### Computed band gap and ionisation energy of films with (100) faces

We calculated band gap and ionisation energy for 9 films with (100) faces with LDA in GPAW, and the results are collected in the table below.

| crystal | crystal structure | film | band gap (eV) | ionisation energy (eV) |
|---|---|---|---|---|
| In3As2P(100) | C2 | 6.3 Å | 0.282 | 5.1 |
| Ge(100) | I4/mmm | 10.3 Å, H-capped | 0.625 | 4.6 |
| B3SbAs2(100) | Imm2 | 3.5 Å | 0.962 | 5.4 |
| AlIn2SbAs2(100) | Imm2 | 4.3 Å | 1.261 | 5.3 |
| InHO2(100) | Pmn2_1 | 4.9 Å | 1.556 | 6.3 |
| Zn3SeS2(100) | Imm2 | 7.6 Å | 2.259 | 6.1 |
| ZrHfO4(100) | Pmmn | 3.5 Å | 3.562 | 6.3 |
| CO2(100) | P4_12_12 | 4.0 Å | 4.454 | 8.1 |
| RbGaF4(100) | I-4m2 | 7.4 Å | 4.980 | 9.0 |

The ionisation energy is highest for RbGaF4(100), at 9.0 eV, and lowest for Ge(100), at 4.6 eV. In most cases a higher ionisation energy goes along with a larger band gap. The trend breaks for In3As2P(100) and Ge(100). With 5.1 eV against 4.6 eV, the ionisation energy of In3As2P(100) is higher, while its band gap of 0.282 eV is smaller than the 0.625 eV of Ge(100). For ionisation energy, the mean is 5.3 eV across the 3 crystals that contain arsenic and 6.7 eV across the others.